This table brings together 19 crystals of space group Pm and their volume per atom and Young's modulus. The numbers come from PBEsol calculations run in the unnamed code. These results do not show whether each crystal can be made. Some of them exist only on paper so far.

```
crystal         volume per atom (Å³)  Young's modulus (GPa)
GaIn2B5N8                        9.2                    197
Si5Ge6Sn                        22.3                    125
Ge3Sn3N8                        14.4                    126
Mg4TeS3                         24.8                     42
Ba2SrPbI2Cl2F4                  24.4                     40
MgGa2SnN4                       12.6                    197
Si5SnC6                         11.2                    377
Mg8TeSeS6                       24.1                     44
MgIn2SnN4                       14.8                    146
Zn4TeSe2S                       22.8                     73
LaLu2YO6                        13.6                    121
MgGaInSnN4                      13.6                    172
Si7Pb                           21.9                    109
Zn2CdHgSe4                      25.3                     54
Bi3Sb                           33.5                     45
Cr2Pd3Pt5                       14.4                    228
InCuSeS                         22.4                     65
Ni3PtSi4                        12.6                    224
Al2Ga4SbN5                      13.3                    171
```

Of all the crystals in the table, Si5SnC6 has the highest Young's modulus at 377 GPa, while Ba2SrPbI2Cl2F4 has the lowest Young's modulus at 40 GPa. On the whole, crystals with a larger volume per atom have a lower Young's modulus, though not every pair follows this. Not all crystals follow this pattern. The volume per atom is larger for Cr2Pd3Pt5 (14.4 Å³) than for Al2Ga4SbN5 (13.3 Å³), whereas the Young's modulus of Cr2Pd3Pt5 (228 GPa) is higher than that of Al2Ga4SbN5 (171 GPa). MgIn2SnN4 is a further exception. Its volume per atom is larger than that of LaLu2YO6 (14.8 Å³ against 13.6 Å³), yet its Young's modulus is higher than that of LaLu2YO6 (146 GPa against 121 GPa). Taking the 4 crystals that contain sulfur on their own, their Young's modulus averages 56 GPa. For the remaining crystals the mean is 155 GPa.